## Table of formation energy and volume per atom for crystals that contain nitrogen

The formation energy and volume per atom shown here for 10 crystals that contain nitrogen are calculated values. MACE 0.3.16 was used, with MACE-MPA-0 as the method.

| crystal | formation energy (eV/atom) | volume per atom (Å³) |
|---|---|---|
| GaIn2SbN4 (P3m1) | 0.13 | 15.9 |
| Y2GaAsN4 (Pm) | -0.75 | 16.0 |
| Al4Ga4As5PN2 (Cm) | -0.43 | 19.5 |
| Y2ScAl3N6 (P3m1) | -1.30 | 13.8 |
| Ta3NbV2N3 (P1) | -0.86 | 12.7 |
| TaV4CN4 (P3m1) | -0.79 | 9.4 |
| Sc3Al3Ga5BN12 (P31m) | -0.98 | 11.5 |
| HfMoN2 (Pmmn) | -0.93 | 10.9 |
| CrWN2 (P-62m) | -0.38 | 9.1 |
| Y3Sc2AlN6 (P3m1) | -1.61 | 12.6 |

The volume per atom of Al4Ga4As5PN2, 19.5 Å³, is the largest value in the table. At the other end, 9.1 Å³ is obtained for CrWN2. Between volume per atom and formation energy, no clear connection can be made out for these crystals. A mean volume per atom of 15.7 Å³ is found for the 4 crystals that contain gallium, compared with 11.4 Å³ for the rest.